# Mean nearest-neighbour distance, density, effective electron mass and band gap across crystals of four elements

We ran LDA+U in VASP 6.6.1 on 11 crystals of four elements. What came out is the mean nearest-neighbour distance, density, effective electron mass and band gap you see in the table.

| crystal | structure | mean nearest-neighbour distance (Å) | density (g/cm³) | electron mass (mₑ) | band gap (eV) |
|---|---|---|---|---|---|
| K2SrC2O6 | R-3m | 1.6669 | 3.083 | 0.705 | 3.8 |
| Al2CuAsSe2 | I-4m2 | 2.3944 | 4.538 | 0.161 | 1.1 |
| Al2CuAsTe2 | I-4m2 | 2.4904 | 4.963 | 0.214 | 1.1 |
| LaCo3B4O12 | R32 | 1.4889 | 5.137 | 2.344 | 2.1 |
| CdMoSiO6 | P312 | 1.8512 | 5.617 | 1.163 | 2.1 |
| Cu2WSe2S2 | Fmm2 | 2.2660 | 6.025 | 0.943 | 1.2 |
| CaTaSbO6 | F-43m | 2.0352 | 6.180 | 0.377 | 3.4 |
| HfCdMoO6 | P312 | 1.9722 | 7.261 | 1.283 | 2.3 |
| ScVPb2O6 | Amm2 | 1.9530 | 7.834 | 1.640 | 1.7 |
| TaPbSbO6 | F-43m | 2.0497 | 8.349 | 0.362 | 3.0 |
| ScPb2SbO6 | Amm2 | 2.0648 | 8.591 | 0.510 | 1.2 |

Now compare the mean nearest-neighbour distance with the band gap. A larger mean nearest-neighbour distance mostly comes with a smaller band gap. But look at CaTaSbO6 and LaCo3B4O12. CaTaSbO6 has the larger mean nearest-neighbour distance, 2.0352 Å against 1.4889 Å. Yet its band gap is larger: 3.4 eV against 2.1 eV. Another exception is TaPbSbO6 and ScVPb2O6. Of the two, TaPbSbO6 has the larger mean nearest-neighbour distance, 2.0497 Å to 1.9530 Å. Yet the band gap of TaPbSbO6 is larger, 3.0 eV to 1.7 eV. Here's a pair worth a look. Mean nearest-neighbour distance: 2.0497 Å for TaPbSbO6, 2.0648 Å for ScPb2SbO6. Close. Band gap: 3.0 eV and 1.2 eV. Not close. Mean band gap: 1.1 eV for the 3 crystals that contain copper, 2.5 eV for the others.